### Table of minimum direct gap, Poisson's ratio and Debye temperature for crystals of space group Imm2 that contain phosphorus

We calculated the minimum direct gap, Poisson's ratio and Debye temperature of 6 crystals of space group Imm2 that contain phosphorus with r2SCAN, using VASP, and list them in the following table.

| crystal | minimum direct gap (eV) | Poisson's ratio | elastic Debye temperature (K) |
|---|---|---|---|
| Ga3AsP2 | 1.824 | 0.24 | 411.1 |
| Ga2InAs2P | 0.945 | 0.25 | 333.4 |
| Al3AsP2 | 1.922 | 0.26 | 500.7 |
| Al3SbAsP | 1.547 | 0.26 | 393.6 |
| Al2InP3 | 1.957 | 0.27 | 440.7 |
| In3AsP2 | 0.682 | 0.28 | 284.3 |

In3AsP2 sits at the bottom of the minimum direct gap range with 0.682 eV, and Al2InP3 at the top with 1.957 eV. In most cases, the higher the Debye temperature, the larger the minimum direct gap.

Al3AsP2 runs against this trend: its Debye temperature is higher than that of Al2InP3 (500.7 K against 440.7 K), yet its minimum direct gap is smaller (1.922 eV against 1.957 eV). For the 3 crystals that contain aluminium, the mean minimum direct gap comes to 1.809 eV. The other crystals average 1.150 eV. Down the group, the minimum direct gap values fall without interruption: Al3AsP2 1.922 eV, Ga3AsP2 1.824 eV, In3AsP2 0.682 eV.